For 8 crystals with the Heusler structure, lattice parameter a, elastic constant C11 and elastic constant C44 were calculated with r2SCAN+rVV10 using VASP 6.6.1. The results are given below.

```
crystal   a (Å)  C11 (GPa)  C44 (GPa)
Lu2MgIn  7.3111         73      66.00
Lu2MgGa  7.0895         78      63.93
Lu2MgAl  7.1493         88      74.69
Al2AuPd  6.2020        187      76.19
AlRu2W   6.0846        285     132.20
AlRu2Mo  6.0728        364     124.27
TiAlRu2  6.0455        372     101.97
TaAlRu2  6.1414        478     147.22
```

Lu2MgIn has the largest lattice parameter a, at 7.3111 Å. TiAlRu2 has the smallest, at 6.0455 Å. Crystals with a larger lattice parameter a tend to have a lower elastic constant C11. Compared with AlRu2Mo, TaAlRu2 has a larger lattice parameter a (6.1414 Å against 6.0728 Å) but a higher elastic constant C11 (478 GPa against 364 GPa), contrary to the tendency. Along the series Lu2MgAl 7.1493 Å, Lu2MgGa 7.0895 Å, Lu2MgIn 7.3111 Å, where one element moves down its group, the lattice parameter a does not change in one direction throughout.